**Table of net spin moments per atom: crystals of three elements**

This table holds calculated net spin moments per atom for 11 crystals of three elements. The calculations were done in VASP at the r2SCAN+rVV10 level. We took the crystal structures from an earlier relaxation with PBEsol. Unlike the other columns, the mean atomic mass is taken from the formula, not from the calculations.

| crystal | structure | net moment per atom (μB) | mean atomic mass (u) |
|---|---|---|---|
| MnNi6Pt | Fm-3m | 1.0 | 75.27 |
| TiNbO4 | I-4m2 | 0.1 | 34.13 |
| CoNi2Ru | R3m | 0.7 | 69.35 |
| CsVSb | P4/nmm | 0.0 | 101.87 |
| FeNiB | Ima2 | 0.9 | 41.78 |
| Fe2CoNi | Pmm2 | 2.0 | 57.33 |
| Cs2IrCl6 | Fm-3m | 0.1 | 74.53 |
| VCrO4 | Cmcm | 0.5 | 27.82 |
| FeNiB2 | Amm2 | 0.4 | 34.04 |
| InFe3O6 | R3 | 0.5 | 37.83 |
| LaLuFe4 | F-43m | 1.3 | 89.54 |

Sorting the crystals by mean atomic mass does not bring the net spin moment per atom into any recognisable order.